Zinc-doped crystals, calculated substitution energy, maximum gap near the Fermi level and change in volume per atom

In the table, 10 zinc-doped crystals are given with their substitution energy, maximum gap near the Fermi level and change in volume per atom, which were obtained from r2SCAN calculations in the unnamed code.

| crystal | crystal structure | defect | substitution energy (eV) | max. gap near the Fermi level (eV) | change in volume (%) |
|---|---|---|---|---|---|
| AgBC4N4 | P-43m | Zn-doped, cell of 40 atoms | 3.2 | 4.37 | 4.82 |
| SiN2 | Pa-3 | Zn-doped, cell of 48 atoms | 5.6 | 4.61 | 1.40 |
| AlAgO2 | R-3m | Zn-doped, cell of 28 atoms | 5.6 | 1.94 | 1.32 |
| Al3InN4 | P3m1 | Zn-doped, cell of 32 atoms | 4.5 | 1.86 | 0.89 |
| InCuO2 | C2/m | Zn-doped, +0.75% biaxial strain in the (11-20) plane, cell of 36 atoms | -0.1 | 0.50 | 0.74 |
| PbTe | rock salt | Zn-doped, cell of 32 atoms | 0.6 | 1.04 | 0.60 |
| SrTiO3 | I4/mcm | Zn-doped, cell of 40 atoms | 9.2 | 1.86 | 0.51 |
| CdTe | wurtzite | Zn-doped, cell of 36 atoms | 0.1 | 1.23 | -1.15 |
| MgCd5Te6 | P3m1 | Zn-doped, cell of 36 atoms | 0.1 | 1.41 | -1.16 |
| Ga2InAs2P | P3m1 | Zn-doped, cell of 24 atoms | 0.2 | 0.59 | -2.62 |

For Zn-doped AgBC4N4, a change in volume per atom of 4.82 % is calculated, which is the largest in the table. The smallest change in volume per atom is that of Zn-doped Ga2InAs2P, -2.62 %. A tendency can be seen for the change in volume per atom to be larger in crystals whose maximum gap near the Fermi level is larger. Zn-doped MgCd5Te6 and Zn-doped InCuO2 go against this. Although the maximum gap near the Fermi level of Zn-doped MgCd5Te6 (1.41 eV) is larger than that of Zn-doped InCuO2 (0.50 eV), a smaller change in volume per atom is obtained for Zn-doped MgCd5Te6: -1.16 % against 0.74 %. Only neutral defects are considered, and atoms are taken to be exchanged with the pure elements in the energies given.